# A worked example: change in volume per atom and density of states near the Fermi level in phosphorus-doped crystals that contain nitrogen

Each row of the table is one of 16 phosphorus-doped crystals that contain nitrogen, and the columns give the change in volume per atom and density of states near the Fermi level. These values were obtained by calculation with PBEsol in the unnamed plane-wave code.

| crystal | crystal structure | defect | change in volume (%) | DOS within 0.4 eV of the Fermi level (states/eV per atom) |
|---|---|---|---|---|
| ZrHf2Ta3N6 | P3m1 | P-doped, cell of 48 atoms | 2.155 | 0.298 |
| Sr3MnN3 | P6_3/m | P-doped, cell of 28 atoms | 4.960 | 0.479 |
| HfTi7N4 | Amm2 | P-doped, cell of 24 atoms | 4.863 | 0.514 |
| HfTiNbN3 | Imm2 | P-doped, cell of 30 atoms | 3.597 | 0.387 |
| ZrHf5CN5 | Cm | P-doped, cell of 48 atoms | 1.796 | 0.298 |
| Ta2W2CN3 | P3m1 | P-doped, cell of 32 atoms | 2.759 | 0.228 |
| NbN | WC type | P-doped, cell of 36 atoms | 2.695 | 0.143 |
| Ta3CN2 | Cm | P-doped, cell of 36 atoms | 2.700 | 0.419 |
| Ti6CN5 | C2/m | P-doped, cell of 24 atoms | 4.872 | 0.395 |
| Nb4N3 | I4/mmm | P-doped, cell of 35 atoms | 3.225 | 0.435 |
| Sc3InN | Pm-3m | P-doped, cell of 40 atoms | 3.688 | 0.469 |
| Nb4N5 | I4/m | P-doped, cell of 36 atoms | 2.169 | 0.262 |
| Hf4InN3 | P6_3/mmc | P-doped, cell of 48 atoms | 1.905 | 0.252 |
| Hf2Ti4C3N3 | Cm | P-doped, cell of 24 atoms | 3.992 | 0.330 |
| VMoN2 | P-3m1 | P-doped, cell of 36 atoms | 2.871 | 0.457 |
| Nb4WCN4 | P3m1 | P-doped, cell of 40 atoms | 2.074 | 0.209 |

- Of all the crystals listed, P-doped HfTi7N4 has the highest density of states near the Fermi level and P-doped NbN the lowest density of states near the Fermi level, with 0.514 states/eV per atom and 0.143 states/eV per atom.
- A crystal with a larger change in volume per atom will, more often than not, also have a higher density of states near the Fermi level.
- Not every pair follows this rule. P-doped NbN has a larger change in volume per atom than P-doped ZrHf5CN5 (2.695 % against 1.796 %), yet its density of states near the Fermi level is lower: 0.143 states/eV per atom against 0.298 states/eV per atom.
- Even with nearly equal change in volume per atom, at 2.695 % for P-doped NbN and 2.700 % for P-doped Ta3CN2, the two crystals differ clearly in density of states near the Fermi level, which is 0.143 states/eV per atom and 0.419 states/eV per atom.